### Surface energy and net spin moment per atom of films that contain cobalt

Using Quantum ESPRESSO, the surface energy and net spin moment per atom were calculated at the PBEsol level for 14 films that contain cobalt, and the values are summarised in the following table.

| crystal | crystal structure | film | surface energy (J/m²) | net moment per atom (μB) |
|---|---|---|---|---|
| InCo(110) | CsCl type | 13.0 Å | 1.342 | 0.02 |
| CoAg2Sn2(11-20) | P-6m2 | 4.4 Å | 1.009 | 0.21 |
| Co2NiGe(110) | Heusler | 5.9 Å | 2.002 | 0.65 |
| NaCoF4(010) | Cmmm | 14.2 Å | 0.160 | 0.67 |
| CoAg(11-20) | WC type | 8.0 Å | 1.199 | 0.86 |
| Co3B(001) | Pnma | 8.7 Å | 3.049 | 0.93 |
| Co3Si(0001) | P6_3/mmc | 3.9 Å | 2.150 | 1.02 |
| Co2CuPt(110) | Pmmm | 6.3 Å | 2.016 | 1.03 |
| MnCo2Si(110) | Heusler | 5.9 Å | 2.479 | 1.07 |
| Co2NiCu(100) | I4/mmm | 6.9 Å | 2.520 | 1.07 |
| Mn2CoNiP2(100) | Pmn2_1 | 3.4 Å | 2.231 | 1.18 |
| Mn2CoIrGe2(11-20) | P-6m2 | 4.1 Å | 1.715 | 1.27 |
| FeCo5(11-20) | P-6m2 | 4.9 Å | 2.842 | 1.94 |
| Fe5Co(010) | Cmmm | 6.0 Å | 2.878 | 2.51 |

A larger net spin moment per atom is, on the whole, accompanied by a higher surface energy. This tendency is not without exceptions. Mn2CoIrGe2(11-20) has a larger net spin moment per atom than Co3B(001) (1.27 μB against 0.93 μB), yet its surface energy is lower (1.715 J/m² against 3.049 J/m²).